Crystals that contain oxygen: calculated band gaps

The band gaps given here for 12 crystals that contain oxygen were obtained by calculation, with LDA as the method and VASP as the code. The structures used here were relaxed beforehand with r2SCAN, a separate method from the one used for the properties. The mean atomic mass listed here is derived from the formula, not computed by the workflow.

| crystal | band gap (eV) | mean atomic mass (u) |
|---|---|---|
| Sr2CuO3 (Immm) | 0.00 | 48 |
| BaYFe2O5 (P4/mmm) | 0.00 | 46 |
| ZrO2 (Pbca) | 3.71 | 41 |
| Ba3Ga2O6 (I4/mmm) | 0.83 | 59 |
| Y2O3 (Pbcn) | 4.19 | 45 |
| BaZr2PbO6 (I-42m) | 3.22 | 62 |
| YNbO4 (C2/m) | 3.32 | 41 |
| ZrO2 (P3_121) | 4.45 | 41 |
| LaTi2BiO6 (R32) | 0.00 | 54 |
| Al3GaO6 (R-3) | 4.88 | 25 |
| CO2 (P4_12_12) | 6.39 | 15 |
| SrRuO3 (Imma) | 0.00 | 47 |

As a broad tendency, the crystals with a higher mean atomic mass are the ones with a smaller band gap, though not in every case. A counterexample appears with BaZr2PbO6 and BaYFe2O5: with 62 u against 46 u, BaZr2PbO6 has the higher mean atomic mass, and still its band gap is larger, at 3.22 eV compared with 0.00 eV.

Band gaps calculated with LDA are usually smaller than measured ones.